### Crystals that contain lead: minimum direct gap and mean nearest-neighbour distance

We calculate the minimum direct gap and mean nearest-neighbour distance of 11 crystals that contain lead with PBEsol, running the unnamed code, and collect the results in this table.

\begin{tabular}{lrr}
\hline
crystal & minimum direct gap (eV) & mean nearest-neighbour distance (Å) \\
\hline
CsPbBr3 (cubic perovskite) & 1.4 & 3.1762 \\
ZnHgPb2S4 (Cm) & 0.9 & 2.5046 \\
ZnPbSeS (R3m) & 1.4 & 2.4894 \\
Cu2GePbS4 (I-4) & 0.9 & 2.3471 \\
BaSrZrPbO6 (Pmmm) & 2.0 & 2.2505 \\
Ce2SnPbO6 (R3) & 1.3 & 2.2373 \\
ZrHf2Pb3O9 (P4/mmm) & 2.4 & 2.2315 \\
Ti2GePbO6 (P4/mmm) & 1.8 & 2.0862 \\
TiPbBi2O6 (Pmm2) & 1.6 & 2.0646 \\
Zr2TiPb3O9 (Amm2) & 2.8 & 2.0559 \\
ScTaPb2O6 (Pmm2) & 2.7 & 2.0451 \\
\hline
\end{tabular}

ScTaPb2O6 shows the smallest mean nearest-neighbour distance (2.0451 Å), while CsPbBr3 shows the largest (3.1762 Å). Crystals with a larger minimum direct gap mostly have a smaller mean nearest-neighbour distance.

Compare CsPbBr3 with Cu2GePbS4: CsPbBr3 has a larger minimum direct gap (1.4 eV against 0.9 eV), and still its mean nearest-neighbour distance is larger (3.1762 Å against 2.3471 Å). A further exception involves BaSrZrPbO6 and TiPbBi2O6. BaSrZrPbO6 has the larger minimum direct gap (2.0 eV against 1.6 eV), but its mean nearest-neighbour distance is larger (2.2505 Å against 2.0646 Å).